### Formation energy and density of crystals that contain yttrium

Here are 11 crystals that contain yttrium. The formation energy and density in each row come from PBE calculations run in VASP.

```
crystal               formation energy (eV/atom)  density (g/cm³)
YScO3 (R32)                              −3.5175            4.533
YCu (Pnma)                               −0.2670            5.812
Y3ScO6 (P-3m1)                           −3.3934            4.550
Y4AlGaSb6 (Pm)                           −0.5643            5.386
Y2Sc4InN7 (R3m)                          −1.4997            5.350
YIrC2 (Amm2)                             −0.3486            9.245
Ba2YNbO6 (P4/mmm)                        −3.0169            5.904
Y3ScO6 (R3)                              −3.5431            4.840
YGa3N4 (P-6m2)                           −0.3997            5.616
YAl10InN12 (P-1)                         −1.0055            4.699
YAlAu (half-Heusler)                     −0.6138            7.213
```

Crystals with a higher formation energy mostly have a higher density too. Ba2YNbO6 and Y4AlGaSb6 are one counterexample. The formation energy of Y4AlGaSb6 (−0.5643 eV/atom) is higher than that of Ba2YNbO6 (−3.0169 eV/atom), but the density of Y4AlGaSb6 (5.386 g/cm³) is lower than that of Ba2YNbO6 (5.904 g/cm³).

The formation energy ranges from −3.5431 eV/atom for Y3ScO6 (R3) up to −0.2670 eV/atom for YCu. Split the table: 4 crystals contain oxygen. Their mean formation energy is −3.3677 eV/atom, against −0.6712 eV/atom for the rest.